## Elastic constant C33, longitudinal speed of sound and Debye temperature of crystals of space group R3m

This entry collects elastic constant C33, longitudinal speed of sound and Debye temperature of 8 crystals of space group R3m. We calculated everything with PET-OMat-S, using UPET. The mean atomic mass doesn't depend on the calculations at all. It follows from the formula.

\begin{tabular}{lrrrr}
\hline
crystal & C33 (GPa) & mean atomic mass (u) & longitudinal speed of sound (km/s) & elastic Debye temperature (K) \\
\hline
HfTaSiC & 286 & 99.88 & 4.568 & 267 \\
CoNi2Cu & 340 & 59.97 & 5.733 & 451 \\
AlGaIn2Sb4 & 79 & 101.67 & 3.709 & 211 \\
GeSe & 35 & 75.80 & 3.482 & 232 \\
CoNi2Pt & 359 & 92.85 & 5.178 & 401 \\
Al2CuAg2 & 182 & 66.65 & 4.539 & 297 \\
Al5As2P3 & 151 & 37.77 & 6.828 & 461 \\
MgZnTeSe & 75 & 74.06 & 3.938 & 225 \\
\hline
\end{tabular}

The elastic constant C33 of CoNi2Pt is highest in the table at 359 GPa, while that of GeSe is lowest at 35 GPa. In most cases the crystal with the higher longitudinal speed of sound also has the higher elastic constant C33. Al5As2P3 and HfTaSiC don't fit this. The longitudinal speed of sound of Al5As2P3 is higher (6.828 km/s vs. 4.568 km/s), but its elastic constant C33 of 151 GPa is lower than the 286 GPa of HfTaSiC. These results don't settle whether each crystal can be made. Some of them exist only on paper.